This table reports calculated distance to the site's neighbours, substitution energy and change in volume per atom for 11 point defects in crystals that contain carbon. The calculations used r2SCAN+D3(BJ) in the unnamed plane-wave code.

```
crystal   crystal structure                      defect  mean distance to neighbours (Å)  substitution energy (eV)  change in volume (%)
Ti2GaC             P6_3/mmc  Sn-doped, cell of 32 atoms                             2.96                      -0.2                 1.125
Y2CS                   R-3m   N-doped, cell of 28 atoms                             2.51                      -2.8                -1.192
Ti8C5                  R-3m  Si-doped, cell of 26 atoms                             2.30                       4.0                 3.703
Hf2TiC3              I4/mmm   N-doped, cell of 30 atoms                             2.28                      -2.4                -0.427
HfTa2C3              I4/mmm   B-doped, cell of 30 atoms                             2.27                       0.8                 0.594
Hf5NbC6               P-3m1  Ta-doped, cell of 48 atoms                             2.25                      -0.2                -0.059
SiC                  P6_3mc  Cd-doped, cell of 48 atoms                             2.16                       6.0                 2.024
Si4GeC3               P-43m   B-doped, cell of 64 atoms                             1.87                       1.7                -1.085
CsAgC2             P4_2/mmc  As-doped, cell of 32 atoms                             1.73                       1.6                -0.218
AgBC4N4               P-43m  As-doped, cell of 40 atoms                             1.64                       2.3                 2.951
CaZnC2O6                R-3   B-doped, cell of 40 atoms                             1.36                      -0.7                 0.322
```

The change in volume per atom ranges from -1.192 % for N-doped Y2CS to 3.703 % for Si-doped Ti8C5. In most cases, the change in volume per atom is larger where the substitution energy is higher. Comparing B-doped Si4GeC3 with B-doped CaZnC2O6 gives a counterexample. The substitution energy of B-doped Si4GeC3 (1.7 eV) exceeds that of B-doped CaZnC2O6 (-0.7 eV), while the change in volume per atom of B-doped Si4GeC3 (-1.085 %) is smaller than that of B-doped CaZnC2O6 (0.322 %).